# Table of energy above the bulk, ionisation energy and electron affinity for sheets that contain bismuth

The table lists the energy above the bulk, ionisation energy and electron affinity of 13 sheets that contain bismuth, calculated with PBE+D3(BJ) in the unnamed code.

| crystal | form | energy above the bulk (J/m²) | ionisation energy (eV) | electron affinity (eV) |
|---|---|---|---|---|
| MnBi2Te4 | 2 layers | 0.44 | 4.535 | 4.08 |
| LuBiS2O | 2 layers | 0.68 | 4.891 | 4.30 |
| CaBiS2F | single layer | 0.66 | 4.933 | 4.15 |
| Bi5SbTe8Se | 2 layers | 0.43 | 4.960 | 4.46 |
| BiSb5Te9 | single layer | 0.45 | 4.968 | 4.19 |
| Bi2Te3 | 2 layers | 0.45 | 4.977 | 4.40 |
| BiSb3Te4Se2 | single layer | 0.43 | 4.986 | 4.27 |
| Bi2Sb4Te9 | single layer | 0.45 | 5.020 | 4.20 |
| Bi4Sb2Te9 | single layer | 0.44 | 5.114 | 4.25 |
| Bi4Te3S3 | 2 layers | 0.38 | 5.380 | 4.78 |
| Bi2TeSe2 | 3 layers | 0.43 | 5.454 | 4.81 |
| BiSbS2I2 | 2 layers | 0.46 | 5.543 | 4.01 |
| BiSbS3 | single layer | 0.33 | 5.944 | 5.12 |

The highest energy above the bulk in the table belongs to LuBiS2O (0.68 J/m²), the lowest to BiSbS3 (0.33 J/m²). In this table, the energy above the bulk tends to fall as the electron affinity rises. The tendency does not hold for LuBiS2O and MnBi2Te4. With 4.30 eV against 4.08 eV, LuBiS2O leads in electron affinity, while its energy above the bulk of 0.68 J/m² is higher than the 0.44 J/m² of MnBi2Te4.